For 6 sheets that contain magnesium, the table reports the ionisation energy, electron affinity and band gap, computed at the PBE+D3 level in SIESTA.

```
crystal,form,ionisation energy (eV),electron affinity (eV),band gap (eV)
MgCdCl4,single layer,7.88,3.5,4.343
MgCl2,4 layers,8.06,2.4,5.690
MgCdI4,single layer,6.15,3.7,2.397
MgCdBr4,single layer,7.05,3.5,3.593
MgBr2,3 layers,7.20,2.4,4.767
MgH2O2,5 layers,4.52,0.3,4.208
```

- Across the table, the band gap mostly rises with the ionisation energy, though not in every case.
- One case that departs from this is MgCdCl4, whose ionisation energy of 7.88 eV exceeds the 7.20 eV of MgBr2, while its band gap of 4.343 eV is smaller than the 4.767 eV of MgBr2.
- Separating the 3 crystals that contain cadmium from the others gives mean values of the band gap of 3.444 eV and 4.888 eV, respectively.
- Of the crystals listed, MgCl2 has the largest band gap (5.690 eV) and MgCdI4 the smallest (2.397 eV).